**Calculated elastic constant C11, Young's modulus, electron mean free path at 300 K and electron–phonon coupling constant of crystals of two elements**

Here we summarize PBEsol calculations in the unnamed code of the elastic constant C11, Young's modulus, electron mean free path at 300 K and electron–phonon coupling constant for 19 crystals of two elements.

```
crystal              C11 (GPa)  Young's modulus (GPa)  electron mean free path at 300 K (nm)  electron–phonon coupling λ
LiAg7 (Fm-3m)           128.86                     98                                     34                       0.151
ScSe (NiAs type)        138.71                    136                                      5                       0.354
CuAg7 (Fm-3m)           152.31                    112                                     41                       0.146
LuAu (CsCl type)        153.18                    111                                      6                       0.450
Al3Ag (P4/mmm)          167.48                    112                                     18                       0.377
ScAl2 (cubic Laves)     197.06                    176                                      8                       0.267
Cu7Rh (Fm-3m)           220.73                    158                                     17                       0.143
Ti4Al3 (P6/mmm)         265.78                    232                                      7                       0.276
Ta3W (P4/mmm)           330.61                    199                                      6                       0.651
ZnPt (P4/mmm)           336.11                    195                                     37                       0.151
Pd5Mo (P-62m)           341.21                    179                                      3                       0.391
V7Pt (Im-3m)            364.92                    196                                      7                       0.294
Ta2Mo3 (R-3m)           390.79                    275                                     18                       0.229
AgRu3 (I4/mmm)          393.32                    341                                      3                       0.839
V3Mo5 (Im-3m)           446.61                    255                                     15                       0.264
NiMo3 (Pm-3n)           511.63                    304                                      2                       1.127
NbC (NiAs type)         562.52                    377                                      3                       0.946
CuIr3 (P-6m2)           575.63                    357                                      4                       0.468
TiB2 (P6/mmm)           675.57                    604                                     41                       0.114
```

The elastic constant C11 and the Young's modulus tend to move in the same direction here, so crystals with a higher elastic constant C11 generally have a higher Young's modulus. The trend does not hold for Pd5Mo and Ti4Al3. With 341.21 GPa against 265.78 GPa, Pd5Mo has the higher elastic constant C11, and still its Young's modulus, at 179 GPa, is lower than that of Ti4Al3, at 232 GPa. A second exception is LuAu against ScSe: LuAu has the higher elastic constant C11 (153.18 GPa against 138.71 GPa), yet its Young's modulus of 111 GPa is lower than the 136 GPa of ScSe. The elastic constant C11 is highest for TiB2, with 675.57 GPa, and lowest for LiAg7, with 128.86 GPa.